Calculated ionisation energy, minimum direct gap and electron affinity for films that contain oxygen

For 8 films that contain oxygen I calculated the ionisation energy, minimum direct gap and electron affinity with SCAN, using VASP 6.6.1, and collected the results in the table below. The crystal structures were relaxed beforehand with PBEsol, not with the method used for these values.

\begin{tabular}{lrrrrr}
\hline
crystal & crystal structure & film & ionisation energy (eV) & minimum direct gap (eV) & electron affinity (eV) \\
\hline
AlIn2Cu3O6(100) & C2/m & 21.1 Å & 5.9 & 0.4 & 5.5 \\
Zr3Se2O4(001) & – & 8 Å, Se at the surface & 6.2 & 1.2 & 5.0 \\
GaInO3(100) & C2/m & 19.0 Å & 7.0 & 2.4 & 4.7 \\
LaGaO3(100) & – & 8 Å, O at the surface & 6.3 & 3.2 & 3.1 \\
LaNbO4(001) & I4\_1/a & 11.5 Å & 7.2 & 4.4 & 2.9 \\
HfO2(010) & P2\_1/c & 5.2 Å & 4.1 & 2.4 & 1.7 \\
Na2ZnGeO4(110) & C222\_1 & 10.9 Å & 5.8 & 3.2 & 2.6 \\
MgO(001) & rock salt & 12.6 Å & 5.5 & 4.3 & 1.2 \\
\hline
\end{tabular}

The minimum direct gap ranges from 0.4 eV for AlIn2Cu3O6(100) up to 4.4 eV for LaNbO4(001). On the whole, electron affinity and minimum direct gap move in opposite directions here. Where the electron affinity is larger, the minimum direct gap is usually smaller. For LaGaO3(100) and HfO2(010), the electron affinity is 3.1 eV and 1.7 eV, and the minimum direct gap is 3.2 eV and 2.4 eV. Here the crystal with the larger electron affinity has the larger minimum direct gap, against the tendency.